## Point defects in crystals that contain antimony: maximum gap near the Fermi level and substitution energy

The table below lists the maximum gap near the Fermi level and substitution energy of 12 point defects in crystals that contain antimony, all calculated with r2SCAN in GPAW 26.7.0.

```
crystal      crystal structure                             defect  max. gap near the Fermi level (eV)  substitution energy (eV)
Al3SbAsP                  P3m1         Sn-doped, cell of 24 atoms                                 0.7                       2.4
Al4SbP3                     Cm         Ge-doped, cell of 32 atoms                                 0.9                       2.2
AlGa3SbAs3                Amm2         Hg-doped, cell of 32 atoms                                 0.6                       1.7
Ga3Sb2As                 I-4m2         Si-doped, cell of 30 atoms                                 0.5                       1.3
Al5InSb6                    Pm         Sn-doped, cell of 24 atoms                                 1.1                       1.3
GeSnSb4Te8                   –  Bi-doped, sheet, cell of 28 atoms                                 0.5                       1.1
CoSbS                    P2_13          P-doped, cell of 24 atoms                                 0.6                       1.1
AlInSbAs                   R3m         Zn-doped, cell of 28 atoms                                 0.3                       0.9
GaSb               zinc blende         Hg-doped, cell of 32 atoms                                 0.3                       0.9
Al3InSb2AsP               Pmm2          S-doped, cell of 32 atoms                                 0.7                       0.5
Sb3AsSe3                   R3m         Sn-doped, cell of 28 atoms                                 1.5                       0.3
AlSb               zinc blende          P-doped, cell of 32 atoms                                 1.5                      −0.6
```

Knowing the substitution energy of a crystal in this set says little about its maximum gap near the Fermi level. Among these crystals, Sn-doped Al3SbAsP has the highest substitution energy, at 2.4 eV, while P-doped AlSb has the lowest, at −0.6 eV.